Table of maximum shift of a host atom, outward shift of the neighbours and defect formation energy for point defects in crystals that contain aluminium

This table holds calculated maximum shift of a host atom, outward shift of the neighbours and defect formation energy for 9 point defects in crystals that contain aluminium, obtained with PBEsol in VASP 6.6.1.

```
crystal    crystal structure                                               defect  max. shift of a host atom (Å)  mean outward shift of neighbours (Å)  defect formation energy (eV)
AlGaO3                   R3c                  Al-on-Ga antisite, cell of 40 atoms                           0.07                                −0.053                         −2.91
Al3P2N                  C222      N-on-P antisite (site 1 of 3), cell of 24 atoms                           0.32                                −0.301                         −0.66
MnAlCu2              Heusler                  Cu-on-Mn antisite, cell of 32 atoms                           0.01                                −0.010                         −0.01
AlIn2As2N               Imm2                          N vacancy, cell of 29 atoms                           0.75                                 0.104                          0.40
Al5CuMo2              P4/mmm  Cu-on-Mo antisite (next to 12 Al), cell of 32 atoms                           0.10                                 0.001                          1.33
InAlN2                  R-3m                  In-on-Al antisite, cell of 28 atoms                           0.13                                 0.127                          3.34
AlInO3              P6_3/mmc                  In-on-Al antisite, cell of 30 atoms                           0.21                                 0.191                          3.99
LiAlO2                  R-3m                          O vacancy, cell of 27 atoms                           0.05                                 0.009                          6.92
Sc4AlN5                 C2/m           Sc vacancy (site 1 of 2), cell of 29 atoms                           0.16                                 0.123                          9.35
```

For outward shift of the neighbours, the extremes were the In-on-Al antisite in AlInO3 at 0.191 Å and the N-on-P antisite in Al3P2N at −0.301 Å. A larger outward shift of the neighbours tended to go with a higher defect formation energy. One exception was the In-on-Al antisite in InAlN2: its outward shift of the neighbours was larger than that of the O vacancy in LiAlO2 (0.127 Å against 0.009 Å), yet its defect formation energy was lower (3.34 eV against 6.92 eV). For the crystals that contain indium, 3 in all, the mean outward shift of the neighbours came to 0.141 Å. The others averaged −0.038 Å. We considered neutral defects only, and their energies refer to the pure elements as the source and sink of atoms.